## Calculated band gaps for crystals of space group R3m

Here we list band gaps for 10 crystals of space group R3m. The calculations used HSE06@PBE and were run in GPAW. The crystal structures were relaxed with PBE+D3(BJ) before these calculations. Mean atomic mass comes from the chemical formula, not from the calculations.

| crystal | band gap (eV) | mean atomic mass (u) |
|---|---|---|
| BiSbS3 | 0.8 | 85.38 |
| K4PbSeC | 1.7 | 64.94 |
| Mg2PbBr6 | 3.4 | 81.69 |
| BiSbTeSeS | 1.1 | 113.87 |
| Mg2PbI6 | 3.1 | 113.02 |
| YBiSe2S | 1.7 | 97.58 |
| LiInPBr | 1.4 | 58.16 |
| W4SeS7 | 1.4 | 86.56 |
| Al2PBr | 1.1 | 41.21 |
| NaAsNF | 2.5 | 32.73 |

In this table, the band gap says little about the mean atomic mass. For the 3 crystals that contain lead, the band gap averages 2.7 eV. For the remaining crystals it averages 1.4 eV. Among these crystals, the band gap of Mg2PbBr6 is largest, at 3.4 eV. The band gap of BiSbS3 is smallest, at 0.8 eV.